## Calculated work function and density of states near the Fermi level for films that contain carbon

Calculations with LDA in SIESTA gave work function and density of states near the Fermi level for 9 films that contain carbon, as tabulated below. Before the calculations, each structure was relaxed with PBEsol.

| crystal | crystal structure | film | work function (eV) | DOS within 0.2 eV of the Fermi level (states/eV per atom) |
|---|---|---|---|---|
| Hf2Ti2C3N(11-20) | R-3m | 7.9 Å | 3.7 | 0.3 |
| TaNbC2(110) | P4/mmm | 4.4 Å | 3.5 | 0.4 |
| Hf2CN(010) | Pmmn | 9.1 Å | 3.0 | 0.1 |
| Sc3RuC4(100) | Immm | 4.9 Å | 3.3 | 0.8 |
| Ta2CN(11-20) | P3m1 | 4.8 Å | 4.1 | 0.4 |
| Ni3C(10-10) | R-3c | 3.9 Å | 4.7 | 1.1 |
| HfWCN(11-20) | P3m1 | 4.5 Å | 3.8 | 0.8 |
| WSiC2(11-20) | P3m1 | 9.3 Å | 4.8 | 0.3 |
| Ti8CN3(100) | Cmmm | 7.0 Å | 2.9 | 1.0 |

In this table, work function and density of states near the Fermi level show no clear relation.